## Calculated density of states near the Fermi level and mean nearest-neighbour distance of crystals of four elements

This table summarizes calculated values of density of states near the Fermi level and mean nearest-neighbour distance for 7 crystals of four elements. Each value comes from PBE, as implemented in the unnamed plane-wave code.

```
crystal      structure  DOS within 0.2 eV of the Fermi level (states/eV per atom)  mean nearest-neighbour distance (Å)
Ba2TaSbO6       P4/mmm                                                      0.105                                 2.24
TiTaPt2Si4        P2/m                                                      0.420                                 2.54
Si3Ge3Sn2C2         Cm                                                      0.097                                 2.14
Sr2NbBiO6       P4/mmm                                                      0.133                                 2.25
Zr2Hf2NbN5         R3m                                                      0.319                                 2.26
La2MgCdAg4      P4/mmm                                                      0.969                                 3.14
Sr2NbPbO6         I4/m                                                      0.217                                 2.15
```

Crystals with a higher density of states near the Fermi level tend to have a larger mean nearest-neighbour distance as well. Not every pair follows this pattern. Although Sr2NbPbO6 has a higher density of states near the Fermi level than Ba2TaSbO6, 0.217 states/eV per atom versus 0.105 states/eV per atom, its mean nearest-neighbour distance of 2.15 Å is smaller than that of Ba2TaSbO6, which is 2.24 Å. The largest mean nearest-neighbour distance in the table belongs to La2MgCdAg4 (3.14 Å), and the smallest to Si3Ge3Sn2C2 (2.14 Å).